This entry covers 11 crystals of space group Fmmm that contain boron. Their lattice parameter b and lattice parameter a were calculated with PBE, using VASP.

```
crystal        b (Å)  a (Å)
Sr5Ni4Rh10B10  9.898   5.55
Sr3Mn8B6       9.779   5.41
La3Mn8B6       9.527   5.35
La3Co8Si4B2    9.358   5.28
Y3Mn8B6        9.311   5.14
Er3Mn8B6       9.236   5.11
Sm3Ni8B6       9.129   5.04
Ca5Ni14B10     8.836   5.02
TaReB          7.824   4.86
NbFeB          7.449   4.71
FeWB           7.597   4.57
```

- The largest lattice parameter a here is 5.55 Å, for Sr5Ni4Rh10B10. The smallest is 4.57 Å, for FeWB.
- The lattice parameter a and the lattice parameter b tend to rise together. Some crystals do not follow this.
- Compare NbFeB with FeWB. The lattice parameter a of NbFeB is larger, at 4.71 Å versus 4.57 Å. Its lattice parameter b, at 7.449 Å versus 7.597 Å, is smaller all the same.